For 11 crystals of three elements, the formation energy and band gap were calculated with PBE+D3(BJ) using GPAW 26.7.0, and the results are given below.

| crystal | structure | formation energy (eV/atom) | band gap (eV) |
|---|---|---|---|
| WBiBr | P-6m2 | 0.423 | 0.000 |
| Re2TeS3 | P3m1 | -0.257 | 0.000 |
| ReMoS4 | Cm | -0.725 | 0.000 |
| Fe2AsCl | P4mm | -0.070 | 0.000 |
| NbGaTe4 | P2/m | -0.224 | 0.000 |
| ZrHf3Se8 | P-3m1 | -1.338 | 0.180 |
| Ga7InSe8 | P3m1 | -0.548 | 0.660 |
| ZnSn2O3 | Cmm2 | -1.207 | 0.679 |
| MgB2I8 | P-3m1 | -0.398 | 0.844 |
| W4Se3S5 | P1 | -0.812 | 0.885 |
| BiPF10 | P-1 | -2.108 | 1.977 |

Crystals with a higher formation energy mostly have a smaller band gap. MgB2I8 goes against this tendency: its formation energy is higher than that of ZrHf3Se8 (-0.398 eV/atom against -1.338 eV/atom), yet its band gap is larger (0.844 eV against 0.180 eV).